Films with (001) faces: density of states near the Fermi level and mean nearest-neighbour distance

The following table contains calculated density of states near the Fermi level and mean nearest-neighbour distance for 12 films with (001) faces. The calculations used optB88-vdW as implemented in SIESTA.

| crystal | crystal structure | film | DOS within 0.2 eV of the Fermi level (states/eV per atom) | mean nearest-neighbour distance (Å) |
|---|---|---|---|---|
| TiCuSi(001) | – | 9 Å, Si at the surface | 0.74 | 2.557 |
| ScAg2(001) | I4/mmm | 17.9 Å | 0.66 | 2.919 |
| Ag2Pt4Mo3(001) | – | 12 Å, Ag at the surface | 0.80 | 2.727 |
| Ni2Pt4Mo3(001) | – | 12 Å, Ni at the surface | 1.08 | 2.639 |
| Cu4SbAs(001) | – | 12 Å, As at the surface | 0.44 | 2.578 |
| TiCoCu(001) | – | 9 Å, Co at the surface | 0.97 | 2.388 |
| Pt2Mo(001) | – | 12 Å, Pt at the surface | 0.90 | 2.741 |
| Pd2Pt4Mo3(001) | – | 12 Å, Pd at the surface | 0.98 | 2.740 |
| CdAg2(001) | Immm | 9.0 Å | 0.27 | 2.895 |
| NiSi(001) | Pnma | 11.2 Å | 0.40 | 2.299 |
| IrTe2(001) | C2/m | 9.0 Å | 0.33 | 2.638 |
| InN(001) | rock salt | 4.7 Å | 0.26 | 2.331 |

The largest and smallest values of the mean nearest-neighbour distance are those of ScAg2(001) (2.919 Å) and NiSi(001) (2.299 Å). Among the crystals listed, the mean nearest-neighbour distance gives no clear indication of the density of states near the Fermi level. ScAg2(001) and CdAg2(001) differ little in mean nearest-neighbour distance, 2.919 Å compared with 2.895 Å, but considerably in density of states near the Fermi level, 0.66 states/eV per atom compared with 0.27 states/eV per atom.